**Comparing density and volume per atom in crystals that contain gold**

Using VASP with PBEsol, the density and volume per atom were calculated for 12 crystals that contain gold. The table below shows what came out. The mean atomic mass is not a result of the calculations. It follows directly from the chemical formula.

```
crystal        structure  mean atomic mass (u)  density (g/cm³)  volume per atom (Å³)
GaIn2AuP4           Pmm2                  77.5             5.65                  22.8
Zn3Ni3Au2          P-4m2                  95.8            12.20                  13.0
Ga4CdAu           Pmn2_1                  98.0             8.49                  19.2
AlAuF4              Cmmm                  50.0             5.85                  14.2
KAuS                Cmcm                  89.4             5.51                  26.9
AuRhBi4             I422                 189.3            13.03                  24.1
ZnNiAuPd          P4_222                 106.9            12.93                  13.7
In2AgAuS4            I-4                  82.8             5.80                  23.7
BaSrHf2Au4Bi4        R3m                 183.8            10.86                  28.1
AlCuAu2            I-4m2                 121.1            13.50                  14.9
Au2SeO2           I4/mmm                 101.0            11.84                  14.2
NiAuS2              R-3m                  79.9             7.94                  16.7
```

Among these crystals, the density is highest for AlCuAu2, where it reaches 13.50 g/cm³. It is lowest for KAuS, at 5.51 g/cm³. The mean atomic mass and the density tend to go together here. In most cases, a crystal whose mean atomic mass is higher also has a density that is higher, although there can be exceptions. KAuS does not follow this pattern. Its mean atomic mass of 89.4 u is higher than the 50.0 u of AlAuF4, yet its density, 5.51 g/cm³, is lower than that of AlAuF4 (5.85 g/cm³). The atoms of KAuS each take up 26.9 Å³, compared with 14.2 Å³ for AlAuF4. This is why KAuS is the less dense crystal even though its atoms are heavier. Density equals the mean atomic mass divided by the volume per atom, and here the larger volume wins. We can split the table into two groups. The 3 crystals that contain sulfur have an average density of 6.42 g/cm³, and the other crystals average 10.48 g/cm³.